We calculated the density of states near the Fermi level and work function of 8 films with (001) faces with rev-vdW-DF2, using CP2K 2026.2, and the results are collected in the following table.

```
crystal         crystal structure                     film  DOS within 0.2 eV of the Fermi level (states/eV per atom)  work function (eV)
Zr2HfN3(001)               I4/mmm                   13.7 Å                                                      0.377               2.328
AlMoSi(001)                     –   8 Å, Al at the surface                                                      0.713               3.592
Ga4Au3Sn8(001)                  –  10 Å, Ga at the surface                                                      0.489               4.187
WSi2(001)                  I4/mmm                   15.6 Å                                                      0.395               4.676
Cu2Sb(001)                      –  12 Å, Sb at the surface                                                      0.392               4.687
WMo2(001)                    Fmmm                   13.4 Å                                                      0.792               4.720
MoSiAs(001)                     –   8 Å, As at the surface                                                      0.832               5.142
VPt2(001)                    Immm                    4.2 Å                                                      1.870               5.684
```

In general, a higher density of states near the Fermi level is accompanied by a larger work function. Not all crystals follow this pattern. The density of states near the Fermi level is higher for AlMoSi(001) (0.713 states/eV per atom) than for Cu2Sb(001) (0.392 states/eV per atom), whereas the work function of AlMoSi(001) (3.592 eV) is smaller than that of Cu2Sb(001) (4.687 eV). The largest work function in the table is that of VPt2(001), at 5.684 eV, whereas Zr2HfN3(001), at 2.328 eV, has the smallest.